The table lists the density of states near the Fermi level, distance to the site's neighbours and change in volume per atom of 10 point defects in crystals that contain antimony, calculated with r2SCAN in VASP.

| crystal | crystal structure | defect | DOS within 0.4 eV of the Fermi level (states/eV per atom) | mean distance to neighbours (Å) | change in volume (%) |
|---|---|---|---|---|---|
| Hf6NiSb2 | P-62m | 25% Bi | 0.6 | 3.01 | 1.02 |
| Ti2SbP | P6_3/mmc | Sn-doped, cell of 32 atoms | 0.5 | 2.84 | 0.07 |
| InAlSb2 | Cm | Pb-doped, cell of 36 atoms | 0.4 | 3.40 | 0.99 |
| AuSb2 | Pa-3 | 25% Zn | 0.4 | 2.79 | −0.62 |
| Ag3Sb | Pmm2 | 16.7% Zn | 0.3 | 3.01 | −0.12 |
| Cu2Sb | P4/nmm | 25% Pb | 0.3 | 2.81 | 1.42 |
| SrCu2Sb2 | P4/nmm | 25% Au | 0.3 | 2.84 | 4.03 |
| PtSb2 | Pa-3 | Cu-doped, cell of 24 atoms | 0.2 | 2.68 | −0.03 |
| GaIn2SbAs2 | P3m1 | 12.5% Sn | 0.1 | 2.68 | 1.29 |
| Al2GaIn3Sb3As3 | Cm | 11.1% Ge | 0.1 | 2.60 | −0.58 |

For the 3 crystals that contain indium, the mean density of states near the Fermi level is 0.2 states/eV per atom, against 0.4 states/eV per atom for the others. As a rule, a higher density of states near the Fermi level goes with a larger distance to the site's neighbours, though not in every case. AuSb2 with 25% Zn goes against this: its density of states near the Fermi level is higher than that of Ag3Sb with 16.7% Zn (0.4 states/eV per atom against 0.3 states/eV per atom), yet its distance to the site's neighbours is smaller (2.79 Å against 3.01 Å).